### Calculated bulk modulus and elastic constant C11 of crystals that contain arsenic

Calculations with SevenNet-0 in SevenNet 0.13.0 give the bulk modulus and elastic constant C11 for each of the 12 crystals that contain arsenic in the table.

```
crystal      structure  bulk modulus (GPa)  C11 (GPa)
Al2In4Sb5As       P3m1                41.5         56
In3SbAs2          P3m1                39.2         55
Al3SbAs2         I-4m2                60.2         97
AlIn2SbAs2        P3m1                46.2         69
GaIn2Sb2As        P3m1                38.8         56
Ca2Eu2As2O      I4/mmm                52.1        105
Al5AsP4          I-4m2                84.3        133
B2AsP            P-4m2               145.1        244
Al2SbAs          P-4m2                56.1         87
In6AsP5           P3m1                55.4         99
Ca3GeAs          Pm-3m                31.4         78
AlB2AsP2         I-4m2               106.1        171
```

As a tendency, a higher elastic constant C11 goes with a higher bulk modulus. A few crystals may depart from it. Not every pair follows the tendency. Ca3GeAs has the higher elastic constant C11 (78 GPa, compared with 56 GPa for Al2In4Sb5As), yet its bulk modulus is lower (31.4 GPa, compared with 41.5 GPa). Ca2Eu2As2O and Al3SbAs2 also go against the tendency. The elastic constant C11 of Ca2Eu2As2O is higher, 105 GPa compared with 97 GPa, but its bulk modulus is lower, with 52.1 GPa against 60.2 GPa for Al3SbAs2. The bulk modulus ranges from 31.4 GPa for Ca3GeAs to 145.1 GPa for B2AsP. The 4 crystals that contain phosphorus have a mean bulk modulus of 97.7 GPa. For the others, the mean is 45.7 GPa.